For 11 films that contain oxygen, the electron affinity and band gap were calculated with HSEsol, using VASP, and are given in the following table. All calculations use structures relaxed beforehand with r2SCAN.

| crystal | crystal structure | film | electron affinity (eV) | band gap (eV) |
|---|---|---|---|---|
| LiGaPb2O6(10-10) | P-31m | 9.3 Å | 5.788 | 1.7 |
| PbO2(110) | rutile | 7.1 Å | 7.481 | 1.3 |
| ScInO3(11-20) | R3c | 10.8 Å | 4.198 | 3.4 |
| Sr2TiSnO6(100) | I4/m | 5.6 Å | 2.005 | 4.5 |
| Li2TiO3(010) | C2/c | 12.8 Å | 4.033 | 3.4 |
| GeO2(0001) | P3_221 | 9.5 Å | 4.150 | 5.4 |
| MgZnO2(001) | I4_1/amd | 6.4 Å | 2.694 | 2.8 |
| Ta2O5(001) | C2/c | 8.0 Å | 5.099 | 4.4 |
| Y2O3(0001) | P-3m1 | 17.4 Å | 1.794 | 5.6 |
| SrBiIO2(100) | Cmcm | 8.8 Å | 4.389 | 1.9 |
| BiVO4(110) | I4_1/amd | 7.7 Å | 5.045 | 3.3 |

The band gap ranges from 1.3 eV for PbO2(110) to 5.6 eV for Y2O3(0001). Crystals with a larger electron affinity tend to have a smaller band gap. Of Ta2O5(001) and MgZnO2(001), it is Ta2O5(001) that has the larger electron affinity (5.099 eV, against 2.694 eV for MgZnO2(001)). Its band gap, however, is larger: 4.4 eV against 2.8 eV. Although the electron affinity of ScInO3(11-20) (4.198 eV) is close to that of GeO2(0001) (4.150 eV), their band gap differs markedly: 3.4 eV against 5.4 eV.